This table reports the maximum shift of a host atom and defect formation energy of 9 hydrogen interstitials, calculated with PET-OMAD-S using UPET.

| crystal | crystal structure | defect | max. shift of a host atom (Å) | defect formation energy (eV) |
|---|---|---|---|---|
| SiGe4SnN8 | Pm | H interstitial, cell of 29 atoms | 0.413 | −0.10 |
| Hg4Te3S | Pmm2 | H interstitial, cell of 33 atoms | 0.893 | 0.14 |
| Al5Ni3 | P4/mmm | H interstitial, cell of 33 atoms | 0.310 | 0.53 |
| Pb4TeSe3 | Pm-3m | H interstitial, cell of 33 atoms | 0.402 | 0.87 |
| ZrN | I4/mmm | H interstitial, +3% biaxial strain in the (001) plane, cell of 33 atoms | 0.149 | 0.99 |
| Al5GaAs6 | Pmm2 | H interstitial, cell of 25 atoms | 0.469 | 1.25 |
| Zr3TiN4 | Pmmm | H interstitial, cell of 33 atoms | 0.128 | 1.28 |
| Ti2TaNbB8 | Pmmm | H interstitial, cell of 25 atoms | 0.030 | 1.38 |
| SiC | zinc blende | H interstitial, cell of 55 atoms | 0.121 | 1.58 |

The lowest defect formation energy is found for the H interstitial in SiGe4SnN8 (−0.10 eV), the highest defect formation energy for the H interstitial in SiC (1.58 eV). In most cases, a higher defect formation energy goes together with a smaller maximum shift of a host atom. One deviation concerns the H interstitial in Al5GaAs6 and the H interstitial in Al5Ni3, where the defect formation energy is higher for the H interstitial in Al5GaAs6 (1.25 eV, compared with 0.53 eV for the H interstitial in Al5Ni3) but the maximum shift of a host atom of the H interstitial in Al5GaAs6 (0.469 Å) is larger than that of the H interstitial in Al5Ni3 (0.310 Å).

In these calculations the defects carry no charge, and the energies are referenced to the pure elements, with which atoms are exchanged.